## The formation energy, band gap on the k-point mesh and maximum atomic spin moment of crystals of three elements

Using VASP 6.6.1 with PBE+U, the formation energy, band gap on the k-point mesh and maximum atomic spin moment were computed for 11 crystals of three elements. The table below summarises the results. Zero stands for any gap under 0.1 eV.

```
crystal     structure  formation energy (eV/atom)  gap on the k-point mesh (eV)  max. spin moment of an atom (μB)
Gd3CoAu5          R-3                       -0.60                           0.0                              6.95
Eu12Rh5Sb        Immm                       -0.36                           0.0                              6.81
EuIn9Ir2       P6/mmm                       -0.22                           0.0                              6.77
Eu3In4Si6       P-3m1                       -0.19                           0.0                              6.72
Sr3Mn10O17       R-3m                       -2.19                           0.0                              4.48
CrAu2F6      P4_2/mnm                       -1.76                           0.0                              2.92
CrTl2F5          Cmcm                       -2.58                           3.2                              2.90
InCoF5           Cmcm                       -2.53                           2.9                              2.81
Li8CrO6        P6_3cm                       -2.16                           2.3                              1.96
Rb3Co2O4         Cmcm                       -1.45                           1.0                              1.72
Sr5V4O15        P-3m1                       -2.88                           1.4                              0.00
```

- The maximum atomic spin moment ranged from 0.00 μB for Sr5V4O15 to 6.95 μB for Gd3CoAu5.
- On the whole, where the band gap on the k-point mesh was larger, the maximum atomic spin moment was smaller.
- Compared with Rb3Co2O4, CrTl2F5 had a larger band gap on the k-point mesh, 3.2 eV against 1.0 eV, and yet a larger maximum atomic spin moment, 2.90 μB against 1.72 μB, contrary to the tendency.
- A mean maximum atomic spin moment of 6.77 μB was found for the 3 crystals that contain europium, against 2.97 μB for the rest.